## Overview of formation energy, effective hole mass and mean nearest-neighbour distance in crystals that contain zirconium

The table lists the formation energy, effective hole mass and mean nearest-neighbour distance of 9 crystals that contain zirconium, calculated with HSE06 in VASP 6.6.1. The mean atomic mass requires no calculation beyond the formula itself.

```
crystal      structure  formation energy (eV/atom)  hole mass (mₑ)  mean atomic mass (u)  mean nearest-neighbour distance (Å)
MgZrInIr         F-43m                       -0.64             0.5                105.64                               2.8485
ZrIrSb    half-Heusler                       -1.24             0.3                135.07                               2.7285
MgZrAlIr         F-43m                       -0.81             0.6                 83.68                               2.7730
Zr3SnO8           Immm                       -3.12             1.8                 43.36                               2.0787
ZrSnO4          I4_1md                       -2.64             1.7                 45.66                               2.0690
ZrO2            rutile                       -3.61             1.9                 41.07                               2.1005
ZrSn3O8           Immm                       -2.18             1.6                 47.95                               2.0649
Ca2ZrO4         I4/mmm                       -3.20             1.3                 33.63                               2.0892
MgZrTlIr         F-43m                       -0.40             0.5                128.03                               2.8662
```

Of all entries, MgZrTlIr has the highest formation energy, -0.40 eV/atom, and ZrO2 the lowest, -3.61 eV/atom. Most crystals with a higher formation energy also show a higher mean atomic mass, although the pattern is not strict. MgZrInIr has a higher formation energy than ZrIrSb (-0.64 eV/atom against -1.24 eV/atom), yet its mean atomic mass is lower: 105.64 u against 135.07 u.